### Calculated density and bulk modulus of crystals that contain sodium

The table lists the calculated density and bulk modulus of 17 crystals that contain sodium, obtained at the MACE-MPA-0 level with MACE 0.3.16.

| crystal | structure | density (g/cm³) | bulk modulus (GPa) |
|---|---|---|---|
| Na3TaS4 | P-43m | 1.92 | 6.8 |
| NaLi3 | Fm-3m | 0.76 | 10.5 |
| Na4Mg4Sb3P | Cm | 2.61 | 26.1 |
| Na6IClO2 | P4/mmm | 2.67 | 29.4 |
| Na3IO | Pm-3m | 3.27 | 34.2 |
| Cs2NaLiSiO4 | P1 | 3.94 | 36.9 |
| NaBiS2 | Cccm | 5.09 | 41.9 |
| Na7AgB4O10 | P1 | 2.93 | 50.0 |
| KNaLi6Pb2O8 | P1 | 4.74 | 59.9 |
| NaCu3O2 | R-3m | 4.60 | 70.9 |
| NaLiCo2O4 | P2/m | 4.77 | 105.4 |
| NaLiFe4O6 | P-3m1 | 4.53 | 130.4 |
| NaLaRu2O6 | Amm2 | 6.33 | 137.4 |
| NaLiB2O4 | C2 | 2.92 | 149.6 |
| NaLiSc2Hf4O12 | Pm | 7.15 | 150.6 |
| Na2TaNbO6 | P4/mmm | 5.41 | 182.6 |
| NaNdTa2O6 | Fm-3m | 8.02 | 204.1 |

Crystals with a higher density mostly had a higher bulk modulus as well. One exception was NaBiS2 compared with NaLiB2O4. Its density was higher, at 5.09 g/cm³ versus 2.92 g/cm³, but its bulk modulus, at 41.9 GPa, was lower than the 149.6 GPa of NaLiB2O4.

Not all of these crystals were necessarily makeable, and calculations like these could not tell. Some existed only on paper.